### Calculated lattice parameter a and density: crystals with the antifluorite structure

Calculated lattice parameter a and density are given here for 15 crystals with the antifluorite structure. The method is MACE-MPA-0, and the program is MACE. The mean atomic mass is taken from the formula, not from the calculations.

```
crystal  mean atomic mass (u)  a (Å)  density (g/cm³)
Rb2S                       68  7.821              2.8
K2S                        37  7.483              1.7
In2Sn                     116  7.295              6.0
Na2S                       26  6.580              1.8
Li2Te                      47  6.515              3.4
Ag2S                       83  6.244              6.8
Ga2Au                     112  6.205              9.4
Li2Se                      31  6.050              2.8
Al2Ir                      82  5.889              8.0
Ga2Cu                      68  5.854              6.7
Ti2Ni                      51  5.796              5.3
Ag2O                       77  5.760              8.1
Li2S                       15  5.730              1.6
V2Ni                       54  5.596              6.1
Cu2O                       48  5.176              6.9
```

At 9.4 g/cm³, Ga2Au has the highest density in the table. At the other end stands Li2S, with 1.6 g/cm³. In most pairs of crystals, the one with the higher density also has the higher mean atomic mass. Compare Ag2O with In2Sn. The density of Ag2O is higher: 8.1 g/cm³ against 6.0 g/cm³. The mean atomic mass of Ag2O is lower: 77 u against 116 u. Density is mean atomic mass over volume per atom. The atoms of In2Sn are heavier than those of Ag2O. They also take up more room, 32.35 Å³ against 15.92 Å³. The larger volume makes In2Sn the less dense of the two. Crystals that contain sulfur number 5. Their density averages 2.9 g/cm³. The rest average 6.3 g/cm³.